Table of change in volume per atom and distance to the site's neighbours, calculated with PET-OMat-S in UPET, covering 10 point defects in crystals that contain nitrogen.

\begin{tabular}{lrrrr}
\hline
crystal & crystal structure & defect & change in volume (\%) & mean distance to neighbours (Å) \\
\hline
HfTi2MoN4 & P3m1 & Nb-doped, cell of 32 atoms & -0.44 & 2.229 \\
V3Al3N8 & P-6 & 12.5\% C & 1.71 & 1.944 \\
Ti5NbN6 & P-3m1 & Hf-doped, cell of 48 atoms & 0.34 & 2.210 \\
Al3Ga3AsN5 & Cm & 16.7\% Zn & -0.02 & 2.055 \\
Zr4HfN5 & R-3m & 6.67\% O & 0.19 & 2.384 \\
YSc2AlN4 & P2/m & Zr-doped, cell of 32 atoms & -1.59 & 2.230 \\
Hf2Ti3C2N3 & R3m & Ta-doped, cell of 40 atoms & -0.49 & 2.225 \\
Sc2AlIn2N5 & R3m & 16.7\% Sn & 0.19 & 2.251 \\
Ti2NbCN2 & Immm & 25\% P & 9.78 & 2.419 \\
MoN & P6\_3/mmc & 25\% W & 0.60 & 2.141 \\
\hline
\end{tabular}

The change in volume per atom does not follow the distance to the site's neighbours in any obvious way across these crystals. The largest change in volume per atom in the table is that of Ti2NbCN2 with 25% P (9.78 %), the smallest that of Zr-doped YSc2AlN4 (-1.59 %).